Unnamed-code calculations with r2SCAN give the band gap, mean nearest-neighbour distance and effective hole mass of the 8 crystals that contain chlorine listed here. The mean atomic mass requires no calculation beyond the formula.

```
crystal	band gap (eV)	mean nearest-neighbour distance (Å)	mean atomic mass (u)	hole mass (mₑ)
Cs2PtClF5 (I4mm)	2.9	2.28	65.70	3.66
Na2HCl (R-3m)	4.6	2.60	20.61	2.18
K2TeCl6 (Fm-3m)	2.7	2.78	46.50	1.83
SrNiCl6 (R-3m)	0.3	2.33	44.88	1.71
Cd2AgCCl (Imma)	1.4	2.44	76.03	1.12
CuCl (zinc blende)	1.0	2.32	49.50	1.01
LiAuCl2 (R-3m)	1.3	2.64	68.70	0.97
CsTlCl3 (Fm-3m)	1.2	2.91	88.73	0.61
```

Crystals with a larger band gap mostly have a larger effective hole mass as well. Compared with SrNiCl6, LiAuCl2 has a larger band gap, 1.3 eV against 0.3 eV, but a smaller effective hole mass, 0.97 mₑ against 1.71 mₑ. Among these crystals, Cs2PtClF5 shows the largest effective hole mass and CsTlCl3 the smallest, with 3.66 mₑ and 0.61 mₑ.